Computed band gaps across crystals that contain selenium

We report the band gaps of 7 crystals that contain selenium, calculated at the PBEsol+SOC level with VASP. All structures had previously been relaxed at the PBE level. Mean atomic mass is derived from composition, not from the calculations.

| crystal | band gap (eV) | mean atomic mass (u) |
|---|---|---|
| Mg2SeS (P3m1) | 2.503 | 39.9 |
| Zn2SeS (P3m1) | 1.173 | 60.4 |
| Pb2SeS (P3m1) | 0.527 | 131.4 |
| Cd2SeS (P3m1) | 0.469 | 84.0 |
| Hg2TeSe (R3m) | 0.000 | 151.9 |
| Hg2SeS (P3m1) | 0.000 | 128.1 |
| GeSnSe2 (P4/mmm) | 0.000 | 87.3 |

In general, mean atomic mass falls as band gap rises in this set. Compared with GeSnSe2, Pb2SeS has a larger band gap (0.527 eV versus 0.000 eV) and yet a higher mean atomic mass (131.4 u versus 87.3 u).